Here you find 12 films with (110) faces, each with its band gap and electron affinity. These numbers come from PBE calculations run in GPAW 26.7.0. The structures used here come from an earlier relaxation with PBEsol.

| crystal | crystal structure | film | band gap (eV) | electron affinity (eV) |
|---|---|---|---|---|
| HgS(110) | zinc blende | 12.5 Å | 0.5 | 5.011 |
| ZnSnP2(110) | I-42d | 6.0 Å | 0.2 | 4.989 |
| SiO2(110) | C222_1 | 13.0 Å | 1.7 | 4.322 |
| GeSe2(110) | I-42d | 8.2 Å | 1.4 | 4.208 |
| GaN(110) | zinc blende | 14.6 Å | 1.7 | 4.117 |
| Pb3TeSe2(110) | I4/mmm | 9.3 Å | 0.5 | 3.766 |
| InCuSe2(110) | I-42d | 4.1 Å | 1.4 | 3.650 |
| SiSn(110) | zinc blende | 8.5 Å, H-capped | 1.2 | 3.345 |
| MgF2(110) | rutile | 9.8 Å | 5.9 | 2.804 |
| SnC(110) | zinc blende | 8.9 Å, H-capped | 1.8 | 2.610 |
| ZrHfO4(110) | I4_1/a | 7.1 Å | 3.5 | 2.224 |
| SrS(110) | – | 8 Å, Sr at the surface | 2.3 | 1.909 |

Of all crystals here, SrS(110) comes out with the smallest electron affinity, 1.909 eV. At the other end is HgS(110), with 5.011 eV. In most cases, the crystal with the larger band gap has the smaller electron affinity. SiO2(110) and SiSn(110) go against this tendency. With a band gap of 1.7 eV, SiO2(110) is above SiSn(110) (1.2 eV), while the electron affinity of SiO2(110), 4.322 eV, is larger than that of SiSn(110), 3.345 eV.